Using GPAW at the PBEsol level, the ionisation energy, electron affinity, surface energy and band gap were worked out for 7 films that contain fluorine, as the table shows.

| crystal | crystal structure | film | ionisation energy (eV) | electron affinity (eV) | surface energy (J/m²) | band gap (eV) |
|---|---|---|---|---|---|---|
| MgCdF4(100) | Cmmm | 10.4 Å | 8.089 | 4.916 | 0.6 | 3.173 |
| SrF2(111) | fluorite | 6.6 Å | 7.717 | 1.306 | 0.4 | 6.411 |
| CsRbNiF6(110) | F-43m | 6.1 Å | 7.374 | 5.563 | 0.1 | 1.812 |
| CrF3(10-10) | R-3c | 7.1 Å | 6.188 | 5.806 | 1.2 | 0.382 |
| SnF2(001) | P4_12_12 | 6.2 Å | 5.815 | 2.960 | 0.4 | 2.855 |
| NaTlF2(11-20) | R-3m | 7.0 Å | 5.372 | 2.280 | 0.3 | 3.092 |
| CsF(110) | rock salt | 4.3 Å | 5.336 | 0.823 | 0.2 | 4.513 |

Among these crystals, SrF2(111) had the largest band gap, at 6.411 eV, and CrF3(10-10) the smallest, at 0.382 eV. Where the band gap was larger, the electron affinity was usually smaller. Not every pair followed this tendency. MgCdF4(100) had the larger band gap (3.173 eV against 2.855 eV for SnF2(001)), yet its electron affinity was larger: 4.916 eV against 2.960 eV.